The table lists outward shift of the neighbours and maximum shift of a host atom for 14 point defects in crystals that contain palladium. All values were calculated at the PBEsol level with the unnamed plane-wave code.

```
crystal     crystal structure                                                                                    defect  mean outward shift of neighbours (Å)  max. shift of a host atom (Å)
LuInPd                  P-62m                                      Pd vacancy (next to 6 In and 3 Lu), cell of 26 atoms                                 -0.09                           0.31
Pd2Si                    Pnma                                                Pd vacancy (4-fold site), cell of 23 atoms                                 -0.09                           0.21
PdPtGe2                Pmn2_1                                                              Pd vacancy, cell of 31 atoms                                 -0.08                           0.22
CaNbPd6                P4/mmm                                Pd vacancy (next to 2 Ca, 2 Nb and 8 Pd), cell of 31 atoms                                 -0.03                           0.15
CuPd7                   Fm-3m                                                              Cu vacancy, cell of 31 atoms                                 -0.01                           0.01
AuPd2                    Immm                                                       Pd-on-Au antisite, cell of 27 atoms                                 -0.01                           0.02
FeNi4Pd2Pt               P4mm                                Ni vacancy (next to 4 Ni, 4 Pd and 4 Pt), cell of 31 atoms                                 -0.01                           0.01
ZrPdAs                  P-62m                                                       Pd-on-Zr antisite, cell of 27 atoms                                  0.00                           0.06
Mg4Pd3                    R-3                                                              Pd vacancy, cell of 27 atoms                                  0.00                           0.20
MnPd5Si                P4/mmm                                                       Mn-on-Si antisite, cell of 28 atoms                                  0.05                           0.05
CuPd2Sn                P4/mmm                                                       Sn-on-Cu antisite, cell of 32 atoms                                  0.06                           0.17
PdPtSi2                P2_1/m  Pd-on-Si antisite (site 2 of 2), −3% biaxial strain in the (010) plane, cell of 32 atoms                                  0.06                           0.28
NiPd2RuGe2              P-4m2                                                       Ru-on-Ni antisite, cell of 24 atoms                                  0.08                           0.14
NiPdGe                 P4/nmm                                                       Pd-on-Ge antisite, cell of 24 atoms                                  0.09                           0.26
```

The outward shift of the neighbours does not follow the maximum shift of a host atom in any obvious way.